### Crystals that contain tin: computed minimum direct gaps

Below are 10 crystals that contain tin with their minimum direct gaps. The values were calculated with HSE06@PBE, using GPAW 26.7.0. These values rest on structures relaxed with r2SCAN+rVV10. The mean atomic mass in the table is not a calculated result. It follows from the formula.

| crystal | mean atomic mass (u) | minimum direct gap (eV) |
|---|---|---|
| Ca2GeSnF8 (P4mm) | 35 | 4.690 |
| Sr2GeSnF8 (P4mm) | 43 | 4.611 |
| Ba2GeSnF8 (P4mm) | 51 | 4.471 |
| ZnGeSn2O4 (Pm) | 55 | 2.564 |
| GeSnO2 (P4mm) | 56 | 2.488 |
| GeSnS3 (P2_1/c) | 58 | 2.370 |
| MgSn5S6 (P4mm) | 68 | 0.892 |
| SnPbO2 (Pmma) | 89 | 0.890 |
| SnICl (Pnma) | 94 | 3.124 |
| HfPt2SnSe8 (P2/m) | 110 | 1.378 |

The minimum direct gap is largest for Ca2GeSnF8 (4.690 eV) and smallest for SnPbO2 (0.890 eV). Crystals with a higher mean atomic mass mostly have a smaller minimum direct gap, though not without exceptions. Not every pair follows the tendency. SnICl has a higher mean atomic mass than GeSnS3 (94 u against 58 u), yet its minimum direct gap of 3.124 eV is larger than the 2.370 eV of GeSnS3. With one element replaced by the next down its group, the minimum direct gap falls throughout: Ca2GeSnF8 4.690 eV, Sr2GeSnF8 4.611 eV, Ba2GeSnF8 4.471 eV.